**Calculated mean nearest-neighbour distance, ionisation energy, electron affinity and band gap of single layers**

Using VASP 6.6.1 with rev-vdW-DF2, we computed the mean nearest-neighbour distance, ionisation energy, electron affinity and band gap of 7 single layers, and the table reports the results.

<table>
<tr><th>crystal</th><th>mean nearest-neighbour distance (Å)</th><th>ionisation energy (eV)</th><th>electron affinity (eV)</th><th>band gap (eV)</th></tr>
<tr><td>Sc2Ge2Se5</td><td>2.720</td><td>6.0</td><td>5.1</td><td>0.95</td></tr>
<tr><td>La2GeI2</td><td>3.161</td><td>5.0</td><td>4.6</td><td>0.40</td></tr>
<tr><td>ScAlCl6</td><td>2.359</td><td>8.1</td><td>4.3</td><td>3.80</td></tr>
<tr><td>ZnCl2</td><td>2.473</td><td>8.0</td><td>3.5</td><td>4.44</td></tr>
<tr><td>YBrO</td><td>2.539</td><td>7.4</td><td>2.8</td><td>4.60</td></tr>
<tr><td>InBr</td><td>3.016</td><td>5.2</td><td>2.7</td><td>2.54</td></tr>
<tr><td>Ge3Sb2O9</td><td>1.791</td><td>6.5</td><td>2.5</td><td>3.97</td></tr>
</table>

As a rule, though not without exceptions, the crystals with the larger band gaps also show the higher ionisation energies. YBrO runs against this trend. Its band gap is larger than that of ScAlCl6 (4.60 eV against 3.80 eV), yet its ionisation energy is lower (7.4 eV against 8.1 eV). Of all entries, YBrO shows the largest band gap and La2GeI2 the smallest, at 4.60 eV and 0.40 eV respectively. A mean band gap of 1.77 eV is found for the 3 crystals that contain germanium, compared with 3.84 eV for the rest.